**Band gaps of crystals of space group P6_3/mmc that contain bismuth**

Calculated values of band gaps for 7 crystals of space group P6_3/mmc that contain bismuth follow. Method: PBEsol. Program: FLEUR MaX-R8.1. Structures had been relaxed with PBE before these calculations. The formula, not the calculation, gives the mean atomic mass.

```
crystal  mean atomic mass (u)  band gap (eV)
AlBiO3                   56.8          1.271
SrAuBi                  164.5          0.000
NaBiO2                   66.0          0.337
SrInBi                  137.1          0.000
Ba3BiN                  127.0          0.744
SrHgBi                  165.7          0.000
AgBiO2                   87.2          0.676
```

The band gap averages 0.000 eV among the 3 crystals that contain strontium and 0.757 eV among the others. Where the mean atomic mass is higher, the band gap is mostly smaller. Ba3BiN is an exception: its mean atomic mass is higher than that of NaBiO2 (127.0 u against 66.0 u), yet its band gap is larger (0.744 eV against 0.337 eV).